**Point defects in crystals that contain cobalt and their distance to the site's neighbours and change in volume per atom**

Here we look at 13 point defects in crystals that contain cobalt. For each one, MEAM calculations in LAMMPS gave the distance to the site's neighbours and change in volume per atom shown in the table.

| crystal | crystal structure | defect | mean distance to neighbours (Å) | change in volume (%) |
|---|---|---|---|---|
| Mn2CoNi9 | P4/mmm | Fe-doped, cell of 48 atoms | 2.5177 | -0.013 |
| Mn2FeCo | P4mm | 25% Ni | 2.4560 | 0.189 |
| MnCo4Ni3 | P-4m2 | 6.25% Fe | 2.5181 | 0.284 |
| Fe5Co | Cmmm | 11.1% Ni | 2.4577 | 0.050 |
| Co | P6_3/mmc | 6.25% Fe | 2.5159 | 0.581 |
| Mn3Fe3Co2 | P-4m2 | 16.7% Ni | 2.4529 | 0.024 |
| Fe9Co7 | Pm-3m | 11.1% Mn | 2.4796 | 0.153 |
| Al7Co | P-1 | Ni-doped, cell of 32 atoms | 2.7216 | 0.134 |
| FeCo | CsCl type | Mn-doped, cell of 32 atoms | 2.4501 | -0.206 |
| Fe5Co3 | Im-3m | Mn-doped, cell of 32 atoms | 2.4820 | 0.071 |
| Al3Co | Cu3Au type | 11.1% Ni | 2.6950 | -0.025 |
| Mn2Fe2CoNi11 | Pmmm | Cr-doped, cell of 32 atoms | 2.5090 | -0.114 |
| AlCo | CsCl type | 6.25% Ni | 2.4787 | 0.204 |

Start with the extremes: the distance to the site's neighbours is largest for Ni-doped Al7Co, at 2.7216 Å, and smallest for Mn-doped FeCo, at 2.4501 Å. In this table, change in volume per atom and distance to the site's neighbours show no clear relation. Mean distance to the site's neighbours: 2.6318 Å for the 3 crystals that contain aluminium, 2.4839 Å for all others.